**Calculated volume per atom, formation energy and minimum direct gap for crystals of space group I4mm**

The table below lists volume per atom, formation energy and minimum direct gap for 8 crystals of space group I4mm. All values were calculated with PBE in Quantum ESPRESSO.

```
crystal,volume per atom (Å³),formation energy (eV/atom),minimum direct gap (eV)
BaSrTi2O6,12.878,-3.11,1.86
TaNbO5,19.110,-2.63,1.35
YMgGaO4,11.730,-2.41,3.26
ScAlGaN3,10.033,-0.95,0.88
Cs5Sr2BiSb2,50.759,-0.56,0.17
SnPb4SeS4,27.505,-0.52,0.39
SnPb2TeS2,30.714,-0.42,0.96
Sn2Pb3Te3Se2,32.594,-0.40,0.28
```

Cs5Sr2BiSb2 comes out with the largest volume per atom, 50.759 Å³. At the other end is ScAlGaN3, with 10.033 Å³. Crystals with a larger volume per atom mostly have a smaller minimum direct gap. It is a tendency, not a strict rule. Compare BaSrTi2O6 with ScAlGaN3. BaSrTi2O6 has the larger volume per atom of the two, 12.878 Å³ against 10.033 Å³. Its minimum direct gap is still larger, 1.86 eV against 0.88 eV. Averaged over the 3 crystals that contain oxygen, the volume per atom is 14.573 Å³. For the rest it is 30.321 Å³. The volumes here are from PBE, which usually gives them slightly larger than measured. The densities will be slightly low.